Films with (001) faces that contain nickel and their density of states near the Fermi level and work function

Listed here are 18 films with (001) faces that contain nickel with their density of states near the Fermi level and work function, calculated with PBE in CP2K. The structures used here had been relaxed with PBEsol.

```
crystal          crystal structure                     film  DOS within 0.2 eV of the Fermi level (states/eV per atom)  work function (eV)
TiNi2Si3(001)                    –   8 Å, Ti at the surface                                                       0.77               3.720
LuNi4P2(001)              P4_2/mnm                    8.9 Å                                                       0.74               4.197
Ga4Ni3(001)                   C2/m                    9.1 Å                                                       0.53               4.293
CoNi3Si4(001)                    –  11 Å, Co at the surface                                                       0.36               4.332
Ni3Sn2Sb2(001)                C2/m                   10.2 Å                                                       0.47               4.418
Ni4SiGe3(001)                    –  12 Å, Si at the surface                                                       0.43               4.425
CoNiSiGe(001)               P2_1/m                   17.6 Å                                                       0.54               4.462
Co2Ni3As10(001)                  –   9 Å, Co at the surface                                                       0.55               4.466
Ni3PdSi4(001)                    –  11 Å, Pd at the surface                                                       0.32               4.467
Fe3Ni2(001)                   Immm                    6.6 Å                                                       0.95               4.488
Ni3Pd2As10(001)                  –   9 Å, Pd at the surface                                                       0.50               4.572
Ni3PtSi4(001)                    –  11 Å, Pt at the surface                                                       0.32               4.620
NiSi(001)                     Pmmn                    9.4 Å                                                       0.45               4.662
MnNi2Se3(001)                    –   8 Å, Ni at the surface                                                       0.71               4.684
CoNi2Si6(001)                 Immm                   22.7 Å                                                       0.17               4.802
NiS2(001)                     Pa-3                    8.3 Å                                                       0.61               4.944
Fe3NiB4(001)                     –   8 Å, Ni at the surface                                                       0.58               5.043
Ni2CuRu2(001)                 C2/m                   16.1 Å                                                       1.38               5.050
```

In this set, the density of states near the Fermi level does not follow the work function in any clear way. Fe3NiB4(001) and Ni2CuRu2(001) are close in work function (5.043 eV, 5.050 eV) but not in density of states near the Fermi level (0.58 states/eV per atom, 1.38 states/eV per atom).